Calculations with PBEsol in VASP 6.6.1 gave the minimum optical phonon frequency and volume per atom of 10 crystals that contain sulfur, which are collected in this table.

```
crystal      structure  min. optical phonon at Γ (cm⁻¹)  volume per atom (Å³)
ZnBeS2            P3m1                           107.43                 16.69
CuBS2            I-42d                           100.02                 13.78
AlGaS3             R32                            99.65                 17.52
BeCu2SiSeS3         Cm                            96.06                 17.01
BaTiS3             R3m                            77.36                 21.84
GeSnS2              Cm                            56.25                 21.43
Be4CdSe2S3         R3m                            46.76                 17.18
HgPb3Te3S         Pmm2                            23.77                 31.22
La2MgS4         spinel                            23.42                 27.36
Au2S             Pn-3m                            18.18                 23.92
```

Where the minimum optical phonon frequency was higher, the volume per atom was usually smaller. One counterexample was BaTiS3, whose minimum optical phonon frequency of 77.36 cm⁻¹ was higher than that of Be4CdSe2S3, at 46.76 cm⁻¹. Its volume per atom, 21.84 Å³, was nevertheless larger than the 17.18 Å³ found for Be4CdSe2S3. A further exception was found for HgPb3Te3S and Au2S: HgPb3Te3S had the higher minimum optical phonon frequency (23.77 cm⁻¹ against 18.18 cm⁻¹), yet its volume per atom was larger than that of Au2S (31.22 Å³ against 23.92 Å³). No crystal in the table had a minimum optical phonon frequency above that of ZnBeS2, which was 107.43 cm⁻¹, or below that of Au2S, which was 18.18 cm⁻¹.